We consider here 9 crystals of space group I4_1/amd that contain oxygen, whose band gap, mean nearest-neighbour distance and density were computed with PW91 in SIESTA and are listed in the table that follows. Unlike the other columns, the mean atomic mass is fixed by the formula alone and was not calculated. The band gaps obtained with PW91 are, as a rule, smaller than those found by experiment.

| crystal | band gap (eV) | mean nearest-neighbour distance (Å) | mean atomic mass (u) | density (g/cm³) |
|---|---|---|---|---|
| HfO2 | 4.334 | 2.0708 | 70.2 | 8.2 |
| TaBiO4 | 2.978 | 1.9532 | 75.7 | 7.7 |
| HfSiO4 | 5.175 | 1.7268 | 45.1 | 6.8 |
| YAsO4 | 3.339 | 1.8344 | 38.0 | 4.6 |
| ZrSiO4 | 4.469 | 1.7306 | 30.6 | 4.5 |
| YPO4 | 5.756 | 1.6911 | 30.6 | 4.2 |
| YVO4 | 2.852 | 1.8222 | 34.0 | 4.1 |
| TiO2 | 2.060 | 1.9469 | 26.6 | 3.8 |
| SiO2 | 5.565 | 1.7768 | 20.0 | 3.7 |

No crystal in the table exceeds HfO2 in mean nearest-neighbour distance (2.0708 Å), and none falls below YPO4 (1.6911 Å). There is a general tendency for the band gap to be smaller in those crystals whose mean nearest-neighbour distance is larger. Compare HfO2 with YVO4. With 2.0708 Å against 1.8222 Å, HfO2 has a larger mean nearest-neighbour distance, yet its band gap of 4.334 eV is larger than the 2.852 eV of YVO4.